Calculations with PET-MAD-S 1.6, run in UPET, provide the volume per atom and density of the 14 crystals of four elements in the table below. The mean atomic mass in the table follows from the formula rather than from the calculations.

| crystal | structure | volume per atom (Å³) | mean atomic mass (u) | density (g/cm³) |
|---|---|---|---|---|
| NaLuRhSb | P4_222 | 20.941 | 105.7 | 8.4 |
| CuPtAsS2 | Cmc2_1 | 17.608 | 79.5 | 7.5 |
| SnPb3Te2Se2 | Pmmm | 31.987 | 144.2 | 7.5 |
| Al5NiCuPt2 | P3m1 | 16.383 | 71.9 | 7.3 |
| La3Sc3Hg2C2 | P-4m2 | 23.052 | 97.7 | 7.0 |
| VHgPb3P4 | P-43m | 27.334 | 110.8 | 6.7 |
| ZrHfSi2O8 | I-4 | 9.773 | 37.8 | 6.4 |
| Al2Ga3In3N8 | Cm | 12.625 | 45.0 | 5.9 |
| In2Ag2Te3Se | Pm | 32.494 | 113.4 | 5.8 |
| NaCuB2Te4 | I422 | 22.224 | 77.3 | 5.8 |
| In3AgAs2Te2 | P-4m2 | 31.056 | 107.2 | 5.7 |
| Sr2ZrTiO6 | Fm-3m | 13.018 | 41.0 | 5.2 |
| AlGa2SbP2 | I-4m2 | 22.996 | 58.4 | 4.2 |
| CsRbSr2Cl6 | Amm2 | 33.427 | 60.6 | 3.0 |

Of all entries, CsRbSr2Cl6 has the largest volume per atom, at 33.427 Å³, and ZrHfSi2O8 the smallest volume per atom, at 9.773 Å³. In most cases, a crystal with a larger volume per atom also shows a higher mean atomic mass. Compare CsRbSr2Cl6 with NaLuRhSb: the volume per atom is 33.427 Å³ for CsRbSr2Cl6 and 20.941 Å³ for NaLuRhSb, while the mean atomic mass is 60.6 u and 105.7 u. So the crystal with the larger volume per atom here has the lower mean atomic mass.